PBE calculations in VASP 6.6.1 supplied the ionisation energy, surface energy relative to the bulk and H2 and electron affinity of the 12 films that contain silicon in the following table.

```
crystal	crystal structure	film	ionisation energy (eV)	surface energy against bulk and H2 (J/m²)	electron affinity (eV)
SiGe4(100)	C2/m	5.8 Å, H-capped	5.01	0.37	3.4
SiGeSn2(11-20)	R3m	4.3 Å, H-capped	4.97	0.33	3.3
SiGe2Sn(110)	I-42d	6.3 Å, H-capped	4.72	0.31	3.5
Si3GeSn2(100)	Imm2	6.2 Å, H-capped	4.59	0.22	3.7
Si3Ge2Sn(100)	Imm2	6.1 Å, H-capped	4.62	0.21	3.5
SiGe(11-20)	P3m1	7.9 Å, H-capped	4.63	0.21	3.4
Si2Ge3Sn(11-20)	P3m1	6.2 Å, H-capped	4.72	0.19	3.4
Si4GeSn(010)	Imm2	6.1 Å, H-capped	4.62	0.18	3.5
Si2Sn(110)	Imma	5.8 Å, H-capped	5.22	0.16	3.1
Si2Ge(001)	C2/c	12.9 Å, H-capped	4.47	0.15	3.8
Si3Sn(100)	Pmma	6.0 Å, H-capped	4.64	0.13	3.7
SiC(110)	zinc blende	6.2 Å, H-capped	5.16	-0.08	2.7
```

Of the crystals in the table, Si2Sn(110) has the highest ionisation energy, at 5.22 eV, and Si2Ge(001) the lowest, at 4.47 eV. On the whole, the ionisation energy is lower where the electron affinity is larger. The tendency fails for SiGe2Sn(110) relative to SiGe(11-20): the electron affinity is larger for SiGe2Sn(110) (3.5 eV, as against 3.4 eV), whereas the ionisation energy is higher (4.72 eV, as against 4.63 eV). Dividing the table by whether the crystals contain germanium gives a mean ionisation energy of 4.71 eV for the 9 that do and 5.01 eV for those that do not.